Crystals that contain indium: density, formation energy and mean nearest-neighbour distance

The calculations cover 15 crystals that contain indium. They were run with LDA in SIESTA 5.4.2. The table collects the resulting density, formation energy and mean nearest-neighbour distance. The mean atomic mass is not a calculated result. It follows directly from the formula.

| crystal | structure | density (g/cm³) | mean atomic mass (u) | formation energy (eV/atom) | mean nearest-neighbour distance (Å) |
|---|---|---|---|---|---|
| V2In | I4/mmm | 7.88 | 72.23 | 0.015 | 2.59 |
| InAlSb2 | Pmc2_1 | 5.13 | 96.33 | −0.117 | 2.69 |
| Al2InSb2As | P3m1 | 4.75 | 81.20 | −0.169 | 2.61 |
| GaIn2SbN2 | P3m1 | 6.82 | 74.86 | −0.258 | 2.16 |
| InTe | I4/mcm | 6.76 | 121.21 | −0.264 | 2.99 |
| Ga2In2As3P | Pm | 5.34 | 78.10 | −0.266 | 2.45 |
| InTe | R-3m | 5.88 | 121.21 | −0.293 | 2.79 |
| InSbTeSe2 | Cm | 6.52 | 104.42 | −0.325 | 2.83 |
| GaInTeSe | R3m | 5.63 | 97.78 | −0.344 | 2.62 |
| Al2Ga2InP5 | Cm | 3.66 | 46.31 | −0.430 | 2.37 |
| CaInAs | P6_3/mmc | 5.34 | 76.61 | −0.549 | 3.02 |
| InAuI4 | P-3m1 | 7.07 | 136.56 | −0.616 | 2.98 |
| Al2Ga2InN5 | Cm | 5.48 | 37.83 | −1.182 | 1.91 |
| InCuSnO4 | Imma | 6.88 | 51.58 | −1.454 | 2.06 |
| Hf3InN4 | Pm-3m | 12.64 | 88.29 | −1.712 | 2.26 |

There is no clear tendency linking the mean nearest-neighbour distance to the formation energy here.